**Comparing crystals that contain oxygen by band gaps**

Below are 8 crystals that contain oxygen with their band gaps, as calculated in VASP 6.6.1 with r2SCAN. We relaxed the structures with PBEsol first and then ran the calculations on them. Keep in mind that the mean atomic mass is worked out from the formula alone.

| crystal | structure | mean atomic mass (u) | band gap (eV) |
|---|---|---|---|
| WO2 | rutile | 72 | 0.000 |
| Sr2IrS2O2 | I4/mmm | 66 | 0.000 |
| In2NiSnO6 | P-6m2 | 50 | 0.000 |
| Sb2O5 | Cmmm | 46 | 0.000 |
| YNbO4 | I-4m2 | 41 | 2.308 |
| ZrTiO4 | R-3m | 34 | 1.931 |
| Al3GaO6 | R32 | 25 | 5.709 |
| Li16Ta2N8O | R-3 | 22 | 3.922 |

On the whole, the band gap and the mean atomic mass move in opposite directions: a larger band gap tends to come with a lower mean atomic mass. YNbO4 and ZrTiO4 go the other way. Although the band gap of YNbO4 (2.308 eV) is larger than that of ZrTiO4 (1.931 eV), the mean atomic mass of YNbO4 (41 u) is higher than that of ZrTiO4 (34 u).